The table lists the density, mean nearest-neighbour distance and formation energy of 12 crystals that contain europium, calculated with PET-OMat-S in UPET. Unlike the other columns, the mean atomic mass is fixed by the formula alone.

```
crystal     structure  density (g/cm³)  mean nearest-neighbour distance (Å)  formation energy (eV/atom)  mean atomic mass (u)
EuSi6            Cmcm            4.057                               2.4895                     −0.0988                 45.78
SrEuSi4         I-4m2            4.447                               2.5915                     −0.4360                 58.65
EuIrGe3          I4mm            9.213                               2.6049                     −0.5929                112.41
SrEuSi3Ge        Imm2            4.838                               2.6234                     −0.4395                 66.08
EuAl2Si2        P-3m1            4.051                               2.6383                     −0.3624                 52.42
SrEuSi2Ge2       Imm2            5.205                               2.6558                     −0.4455                 73.50
EuRu4Sb12        Im-3            8.088                               2.6945                     −0.2832                118.67
EuAlGa3          I4mm            6.122                               2.7263                     −0.4238                 77.62
KEuAl2Au2          Cm            7.264                               2.8040                     −0.3685                106.49
EuAl2In2         Imm2            5.788                               2.8607                     −0.2382                 87.11
Eu4HgSnS6       P-3m1            6.101                               2.9099                     −1.4926                 93.29
Eu2MnCrBi4       Imm2            8.931                               3.1208                     −0.2529                155.85
```

EuSi6 has the highest formation energy in the table, −0.0988 eV/atom, and Eu4HgSnS6 has the lowest formation energy, −1.4926 eV/atom. In this table the density and the formation energy show no clear relation. EuAlGa3 and Eu4HgSnS6 share almost the same density (6.122 g/cm³ and 6.101 g/cm³). The formation energy still differs clearly, −0.4238 eV/atom for EuAlGa3 against −1.4926 eV/atom for Eu4HgSnS6.

Calculations of this kind do not show whether all of these crystals can be made. Some of them exist only on paper.